# Crystals that contain manganese: degree of spin polarisation near the Fermi level and volume per atom

The table holds 10 crystals that contain manganese with their degree of spin polarisation near the Fermi level and volume per atom, all calculated with PBEsol using VASP 6.6.1.

```
crystal     structure  degree of spin polarisation (%)  volume per atom (Å³)
MnNi7            Cmmm                             45.4                 10.60
MnFePdPt         Pmmm                             41.8                 13.51
Mn2Co3Pd         P3m1                             34.5                 11.14
Mn8Cr          I4/mmm                             32.4                 10.56
NaMnSb         P4/nmm                             19.5                 22.99
MnGaSe2I         P2/m                             13.8                 25.56
MnCrAsP          P3m1                              6.0                 13.68
ScMn2AlAs        I4mm                              3.9                 15.26
Mn2Fe2N          Cmmm                              2.6                  9.78
Mn2ZnNi4Ge       C2/m                              1.4                 11.54
```

The volume per atom runs from 9.78 Å³ for Mn2Fe2N up to 25.56 Å³ for MnGaSe2I. The volume per atom does not follow the degree of spin polarisation near the Fermi level in any obvious way here.